### Table of minimum direct gaps for crystals of three elements

Using GPAW with HSE06@PBE, we calculated the minimum direct gaps for 14 crystals of three elements. The table shows what came out. The crystal structures had been relaxed with r2SCAN before these calculations. The mean atomic mass simply follows from each formula and does not come from the calculations.

| crystal | mean atomic mass (u) | minimum direct gap (eV) |
|---|---|---|
| GaAlSb2 (Pmc2_1) | 85 | 1.04 |
| Ga2CdSe4 (I-4) | 81 | 2.26 |
| Cd2P3I (C2/c) | 74 | 2.24 |
| Si2GeSn (P-4m2) | 62 | 0.80 |
| K4HgP2 (R-3m) | 60 | 1.66 |
| ZnSn2O3 (C2/m) | 58 | 2.40 |
| HfSn3O8 (P2) | 55 | 4.14 |
| HfGeO4 (Cmmm) | 53 | 3.44 |
| Na2SnCl6 (Fm-3m) | 42 | 3.68 |
| Rb3NbO8 (I-42m) | 40 | 5.35 |
| NaSbO3 (Pnma) | 39 | 2.99 |
| Zr3SiO8 (Immm) | 36 | 4.42 |
| YPO4 (I4_1/amd) | 31 | 8.08 |
| SiGeO4 (P-3m1) | 27 | 5.91 |

- YPO4 has the largest minimum direct gap here, 8.08 eV, while Si2GeSn has the smallest minimum direct gap, 0.80 eV.
- As a rule of thumb for this table, the mean atomic mass is lower in crystals whose minimum direct gap is larger.
- The tendency does not hold everywhere. Compare HfSn3O8 and NaSbO3: the minimum direct gap is 4.14 eV for HfSn3O8 and 2.99 eV for NaSbO3, while the mean atomic mass is 55 u for HfSn3O8 and 39 u for NaSbO3, so the mean atomic mass of HfSn3O8 is higher.
- Taking only the 8 crystals that contain oxygen, we get a mean minimum direct gap of 4.59 eV. The other crystals give 1.95 eV.